### Crystals of four elements: mean nearest-neighbour distance, formation energy and density

I ran PBEsol calculations in the unnamed plane-wave code on 15 crystals of four elements, and the table below collects their mean nearest-neighbour distance, formation energy and density. Unlike the other columns, the mean atomic mass follows from the formula alone.

| crystal | structure | mean nearest-neighbour distance (Å) | formation energy (eV/atom) | density (g/cm³) | mean atomic mass (u) |
|---|---|---|---|---|---|
| Co7PtSiGe7 | Cm | 2.3160 | -0.347 | 9.158 | 71.51 |
| ScAl2BiO6 | P2_1/c | 1.8478 | -2.534 | 5.652 | 40.39 |
| SiGe2PbN4 | I-4 | 1.9560 | -0.015 | 6.793 | 54.57 |
| ZrHfMo2O8 | C222 | 2.0199 | -2.558 | 6.109 | 49.13 |
| ZnCd3Hg2O6 | Cm | 2.0993 | -0.870 | 8.790 | 74.98 |
| MgCoHg2O4 | Cm | 2.0122 | -0.880 | 8.169 | 68.55 |
| YTiTa2O8 | C2 | 1.9551 | -3.046 | 7.730 | 52.22 |
| Ba10Al10InPb | Pmm2 | 3.1524 | -0.337 | 4.738 | 89.32 |
| Gd4BiSbC4 | P4/mmm | 2.5687 | 0.256 | 8.445 | 100.78 |
| Ba3HfTi2O9 | Cmm2 | 2.1037 | -3.290 | 6.920 | 55.35 |
| RbKW2O6 | Fm-3m | 2.1310 | -2.182 | 8.010 | 58.82 |
| SrLi2CdSb2 | Pmc2_1 | 2.9008 | -0.664 | 5.010 | 76.24 |
| RbKAs2F12 | P-1 | 1.9031 | -2.466 | 3.433 | 31.40 |
| Cd3Cu2Sn3O8 | C2 | 1.9931 | -0.993 | 6.806 | 59.28 |
| InCo4AuSe8 | F-43m | 2.3914 | -0.321 | 7.357 | 84.23 |

Crystals with a larger mean nearest-neighbour distance mostly have a higher mean atomic mass as well, though not in every case. Compare Ba3HfTi2O9 with MgCoHg2O4: Ba3HfTi2O9 has the larger mean nearest-neighbour distance (2.1037 Å versus 2.0122 Å), but a mean atomic mass (55.35 u) that is lower than that of MgCoHg2O4 (68.55 u). The largest mean nearest-neighbour distance in the table belongs to Ba10Al10InPb, at 3.1524 Å, and the smallest to ScAl2BiO6, at 1.8478 Å.